For 15 crystals that contain mercury, the density, formation energy and mean nearest-neighbour distance given here were calculated with PET-MAD-S 1.6+D3(BJ), using UPET. While the other quantities are calculated, the mean atomic mass is fixed by the chemical formula.

```
crystal,density (g/cm³),formation energy (eV/atom),mean nearest-neighbour distance (Å),mean atomic mass (u)
Cs2HgTe2 (Pbam),5.0,-0.9435,3.11,144.3
CdHgI4 (C2/m),6.3,-0.7602,3.00,136.8
CdHg4Te5 (R3m),7.4,-0.2611,2.82,155.3
HgCdTe2 (R3m),6.8,-0.3670,2.82,142.1
MgHg3Te4 (P-43m),6.8,-0.4018,2.80,142.1
GaInHgTe4 (Ama2),6.3,-0.3587,2.70,127.9
HgZnTe2 (P-4m2),6.9,-0.3701,2.69,130.3
CdHg4Se5 (R3m),7.5,-0.3464,2.66,131.0
LiHgP (half-Heusler),7.1,-0.3541,2.62,79.5
Cd4Hg2TeS5 (P3m1),5.9,-0.6100,2.55,94.9
CdHgS2 (P-4m2),6.2,-0.5591,2.54,94.3
Be2HgTe2Se (Imm2),6.3,-0.3988,2.43,92.1
ZnHgS2 (P3m1),6.2,-0.6249,2.38,82.5
Zn2CdHgS4 (P3m1),5.4,-0.7745,2.38,71.5
Zn3HgS4 (P3m1),5.3,-0.8321,2.35,65.6
```

The density and the formation energy tend to increase together: where the density is higher, the formation energy is mostly higher too. CdHgI4 and CdHgS2 illustrate that the relation is not strict: CdHgI4 has the higher density of the two (6.3 g/cm³ against 6.2 g/cm³), yet the lower formation energy (-0.7602 eV/atom against -0.5591 eV/atom). The same departure is seen for MgHg3Te4 relative to GaInHgTe4: with 6.8 g/cm³ against 6.3 g/cm³, MgHg3Te4 has the higher density, and yet its formation energy (-0.4018 eV/atom) is lower than that of GaInHgTe4 (-0.3587 eV/atom). The 5 crystals that contain sulfur have a mean formation energy of -0.6801 eV/atom, against -0.4562 eV/atom for the remaining entries.